# Calculated band gaps for crystals of space group Pmc2_1

We calculate the band gaps of 6 crystals of space group Pmc2_1 with PBE, running GPAW, and collect the results in this table. We take the crystal structures from relaxations carried out with rVV10. The mean atomic mass column needs only the formula of each crystal, not a calculation.

```
crystal  band gap (eV)  mean atomic mass (u)
WMoO6            1.252                 46.97
Pb2SO            0.792                115.61
GeSnSe2          0.659                 87.32
Ge2TeSe          0.592                 87.96
Sn2TeSe          0.542                111.00
Pb2TeSe          0.509                155.24
```

- The band gap ranges from 0.509 eV for Pb2TeSe to 1.252 eV for WMoO6.
- As a rule, though not without exceptions, the band gap is smaller where the mean atomic mass is higher.
- The tendency does not hold for Pb2SO and Ge2TeSe. Although Pb2SO has a higher mean atomic mass (115.61 u, against 87.96 u for Ge2TeSe), its band gap of 0.792 eV is larger than the 0.592 eV of Ge2TeSe.
- The 3 crystals that contain tellurium have a mean band gap of 0.548 eV. The others average 0.901 eV.